# Calculated mean nearest-neighbour distance, ionisation energy and band gap of single layers

We report the mean nearest-neighbour distance, ionisation energy and band gap of 14 single layers, calculated at the rev-vdW-DF2 level with VASP 6.6.1.

```json
[
  {"crystal": "BeCl2", "mean nearest-neighbour distance (Å)": 2.2587, "ionisation energy (eV)": 7.8, "band gap (eV)": 5.899},
  {"crystal": "ZnCl2", "mean nearest-neighbour distance (Å)": 2.4726, "ionisation energy (eV)": 8.0, "band gap (eV)": 4.439},
  {"crystal": "SnSO4", "mean nearest-neighbour distance (Å)": 1.6053, "ionisation energy (eV)": 8.4, "band gap (eV)": 4.384},
  {"crystal": "PtO2", "mean nearest-neighbour distance (Å)": 2.0458, "ionisation energy (eV)": 7.2, "band gap (eV)": 1.652},
  {"crystal": "Ga2Se5", "mean nearest-neighbour distance (Å)": 2.4446, "ionisation energy (eV)": 5.5, "band gap (eV)": 1.396},
  {"crystal": "NiPO3", "mean nearest-neighbour distance (Å)": 1.6775, "ionisation energy (eV)": 7.5, "band gap (eV)": 0.894},
  {"crystal": "MnBi2S4", "mean nearest-neighbour distance (Å)": 2.6723, "ionisation energy (eV)": 5.8, "band gap (eV)": 0.894},
  {"crystal": "SrBiS2F", "mean nearest-neighbour distance (Å)": 2.5630, "ionisation energy (eV)": 5.4, "band gap (eV)": 0.880},
  {"crystal": "BiSb3Te3Se3", "mean nearest-neighbour distance (Å)": 2.9070, "ionisation energy (eV)": 5.4, "band gap (eV)": 0.569},
  {"crystal": "La2GeBr2", "mean nearest-neighbour distance (Å)": 3.0704, "ionisation energy (eV)": 4.9, "band gap (eV)": 0.439},
  {"crystal": "TiZnAs2S8", "mean nearest-neighbour distance (Å)": 2.2250, "ionisation energy (eV)": 6.1, "band gap (eV)": 0.370},
  {"crystal": "Sc2Te2Se", "mean nearest-neighbour distance (Å)": 2.8289, "ionisation energy (eV)": 5.4, "band gap (eV)": 0.254},
  {"crystal": "CrWO6", "mean nearest-neighbour distance (Å)": 1.7211, "ionisation energy (eV)": 8.7, "band gap (eV)": 0.146},
  {"crystal": "VTe2", "mean nearest-neighbour distance (Å)": 2.7073, "ionisation energy (eV)": 5.2, "band gap (eV)": 0.000}
]
```

Crystals with a higher ionisation energy tend to have a smaller mean nearest-neighbour distance. An exception is ZnCl2, whose ionisation energy of 8.0 eV exceeds that of PtO2 (7.2 eV), yet whose mean nearest-neighbour distance (2.4726 Å) is larger than that of PtO2 (2.0458 Å). An additional deviation involves BiSb3Te3Se3 and VTe2. Despite a higher ionisation energy of 5.4 eV against 5.2 eV for VTe2, BiSb3Te3Se3 has a mean nearest-neighbour distance of 2.9070 Å, which is larger than the value of 2.7073 Å for VTe2. The highest ionisation energy in the table belongs to CrWO6 (8.7 eV), the lowest to La2GeBr2 (4.9 eV). A mean ionisation energy of 8.0 eV is found for the 4 crystals that contain oxygen. The remaining crystals average 6.0 eV.